For 12 phosphorus vacancies in crystals that contain phosphorus, defect formation energy and maximum shift of a host atom were calculated with PBE using GPAW. The results are given below.

\begin{tabular}{lrrrr}
\hline
crystal & crystal structure & defect & defect formation energy (eV) & max. shift of a host atom (Å) \\
\hline
AlIn2P3 & P3m1 & P vacancy (next to 3 Al and 1 In), cell of 23 atoms & 3.4 & 0.7 \\
Al3B3AsP5 & Pmm2 & P vacancy (site 2 of 3), cell of 23 atoms & 2.9 & 0.4 \\
Al2In4AsP5 & Pm & P vacancy (site 2 of 5), cell of 23 atoms & 3.2 & 0.4 \\
ZnGeP2 & I-42d & P vacancy, cell of 31 atoms & 1.9 & 0.4 \\
Al6AsP5 & Pmm2 & P vacancy (site 2 of 3), cell of 23 atoms & 4.1 & 0.4 \\
AlB4P5 & Cm & P vacancy (site 4 of 5), cell of 29 atoms & 5.0 & 0.4 \\
Al2PN & R3m & P vacancy, cell of 27 atoms & 1.3 & 0.4 \\
Al4As3P & Pmm2 & P vacancy, cell of 31 atoms & 4.3 & 0.3 \\
B4SbP3 & P-43m & P vacancy, cell of 31 atoms & 5.3 & 0.2 \\
LiBeP & P4/nmm & P vacancy, cell of 47 atoms & 3.5 & 0.2 \\
CaAgP & P-62m & P vacancy (next to 6 Ag and 3 Ca), cell of 26 atoms & 2.0 & 0.1 \\
TiWPC & P-6m2 & P vacancy (next to 6 Ti), cell of 31 atoms & 2.5 & 0.0 \\
\hline
\end{tabular}

No clear relation between defect formation energy and maximum shift of a host atom is seen in this table. The largest value of defect formation energy is found for the P vacancy in B4SbP3, the smallest for the P vacancy in Al2PN. The two values are 5.3 eV and 1.3 eV.

Conditions: neutral defects. Reference for exchanged atoms: the pure elements.